The table below lists the minimum direct gap, mean nearest-neighbour distance and density of 15 crystals of three elements. I calculated all values with HSE06 in VASP.

| crystal | structure | minimum direct gap (eV) | mean nearest-neighbour distance (Å) | density (g/cm³) |
|---|---|---|---|---|
| HfPbN2 | P4/nmm | 1.284 | 2.112 | 10.77 |
| SnPb5S6 | C2/m | 0.625 | 2.946 | 7.11 |
| Ag2MoO4 | spinel | 3.650 | 1.978 | 6.04 |
| ScAgO2 | P6_3/mmc | 4.272 | 2.087 | 5.51 |
| LaCuO2 | R-3m | 4.007 | 1.972 | 5.38 |
| LaSO | Cmce | 3.135 | 2.280 | 5.35 |
| MgHgS2 | P3m1 | 1.752 | 2.485 | 4.93 |
| Zn3Se2S | P3m1 | 2.462 | 2.406 | 4.84 |
| Sr2TeS | R-3m | 3.116 | 3.135 | 4.31 |
| Al3InAs4 | Pmm2 | 2.023 | 2.476 | 4.27 |
| Na3SbSe4 | I-43m | 2.089 | 2.704 | 3.98 |
| InPF6 | R-3 | 6.062 | 1.796 | 3.46 |
| K3SbO4 | P-43n | 4.452 | 2.192 | 3.01 |
| SrMg2P2 | P-3m1 | 3.000 | 2.702 | 2.85 |
| K2CO3 | P6_3/mcm | 6.023 | 1.788 | 2.50 |

I see a tendency for minimum direct gap and mean nearest-neighbour distance to move in opposite directions, with some exceptions. There are exceptions, such as Sr2TeS and HfPbN2: Sr2TeS has the larger minimum direct gap (3.116 eV against 1.284 eV), yet its mean nearest-neighbour distance is larger (3.135 Å against 2.112 Å).

K3SbO4 and Ag2MoO4 likewise go against the trend. I get 4.452 eV and 3.650 eV for the minimum direct gap of K3SbO4 and Ag2MoO4, so K3SbO4 has the larger minimum direct gap. Its mean nearest-neighbour distance, however, is larger: 2.192 Å for K3SbO4 and 1.978 Å for Ag2MoO4. With minimum direct gap values of 3.135 eV and 3.116 eV, LaSO and Sr2TeS are hard to tell apart by minimum direct gap. Their mean nearest-neighbour distance separates them clearly, 2.280 Å against 3.135 Å.